Elemental crystals: Fermi velocity and density of states near the Fermi level

The table below covers 8 elemental crystals and gives the Fermi velocity and density of states near the Fermi level of each. PBE+rVV10L calculations in VASP 6.6.1 supply every value. A prior relaxation with PBEsol provides the crystal structures for these calculations.

| crystal | structure | mean Fermi velocity (×10⁵ m/s) | DOS within 0.2 eV of the Fermi level (states/eV per atom) |
|---|---|---|---|
| Fe | bcc | 4.09 | 0.945 |
| Ru | hcp | 6.57 | 0.797 |
| Ir | fcc | 8.05 | 0.893 |
| In | P6_3/mmc | 10.58 | 0.451 |
| Cu | fcc | 10.98 | 0.297 |
| Ag | Cmcm | 13.10 | 0.239 |
| Sb | bcc | 14.75 | 0.592 |
| In | I4/mmm | 15.35 | 0.439 |

A higher Fermi velocity generally goes with a lower density of states near the Fermi level in this table. Compare Sb with Cu: Sb has a higher Fermi velocity (14.75 ×10⁵ m/s against 10.98 ×10⁵ m/s), and still its density of states near the Fermi level is higher (0.592 states/eV per atom against 0.297 states/eV per atom). At 0.945 states/eV per atom, the density of states near the Fermi level of Fe is the highest in the table. Ag sits at the other end with 0.239 states/eV per atom.